# Outward shift of the neighbours and maximum gap near the Fermi level of selenium vacancies

The table below lists outward shift of the neighbours and maximum gap near the Fermi level for 10 selenium vacancies. All values were calculated with r2SCAN+D3(BJ)-ATM in the unnamed plane-wave code.

```
crystal	crystal structure	defect	mean outward shift of neighbours (Å)	max. gap near the Fermi level (eV)
Hf5Se9S	P3m1	Se vacancy (site 3 of 9), cell of 44 atoms	0.331	0.5
Hf2SeS3	P3m1	Se vacancy, cell of 23 atoms	-0.002	1.1
Mo2SeS3	Pm	Se vacancy, cell of 35 atoms	-0.017	0.5
WSeS	–	Se vacancy, sheet, cell of 35 atoms	-0.044	1.3
WMo3Se8	P-6m2	Se vacancy (site 4 of 4), cell of 47 atoms	-0.046	0.3
W2Mo2TeSe7	P3m1	Se vacancy (site 5 of 7), cell of 35 atoms	-0.076	0.6
SrAgBiSe3	P2_1/m	Se vacancy (next to 1 Ag, 2 Bi and 3 Sr), cell of 23 atoms	-0.108	1.4
GaInSeS	P3m1	Se vacancy (next to 3 Ga), cell of 31 atoms	-0.133	0.3
Ga3InSeS3	P3m1	Se vacancy, cell of 31 atoms	-0.179	0.5
Ga8Se5S3	P3m1	Se vacancy (site 5 of 5), cell of 47 atoms	-0.349	0.8
```

For outward shift of the neighbours, the Se vacancy in Hf5Se9S is at the top with 0.331 Å. The Se vacancy in Ga8Se5S3 is at the bottom with −0.349 Å. In this set, the maximum gap near the Fermi level doesn't follow the outward shift of the neighbours in any clear direction. The 3 crystals that contain gallium have a mean outward shift of the neighbours of −0.220 Å. The others average 0.005 Å.